Maximum zone-centre phonon frequency without LO shift, elastic constant C11, density and bulk modulus of crystals that contain manganese

The table lists maximum zone-centre phonon frequency without LO shift, elastic constant C11, density and bulk modulus for 8 crystals that contain manganese. We compute every value with rigid-ion Morse, running LAMMPS.

```
crystal    structure  max. phonon at Γ, no LO shift (cm⁻¹)  C11 (GPa)  density (g/cm³)  bulk modulus (GPa)
ZrMn2GeO6         R3                                895.14     331.33             5.49                 194
ZrMnO3           R3c                                872.45     288.13             5.22                 177
MnSnO3           R3c                                799.07     285.69             6.23                 166
Mn2SiO4       spinel                                858.37     260.72             4.54                 151
Mg4MnO5         R-3m                                700.63     286.35             3.94                 159
MnZnSn2O6         R3                                743.85     275.39             6.45                 139
Mn3Co2O5        R-3m                                636.27     246.90             5.81                 139
Ti2MnZnO6         R3                                789.79     310.72             4.81                 152
```

The table shows a clear tendency. Crystals whose bulk modulus is higher mostly have an elastic constant C11 that is higher too. Not every pair follows it. MnSnO3 has a bulk modulus of 166 GPa and Ti2MnZnO6 one of 152 GPa, but the elastic constant C11 of MnSnO3 is 285.69 GPa, which is lower than the 310.72 GPa of Ti2MnZnO6. Of all these crystals, Mn3Co2O5 shows the lowest elastic constant C11 at 246.90 GPa, while ZrMn2GeO6 reaches 331.33 GPa, the highest elastic constant C11 here.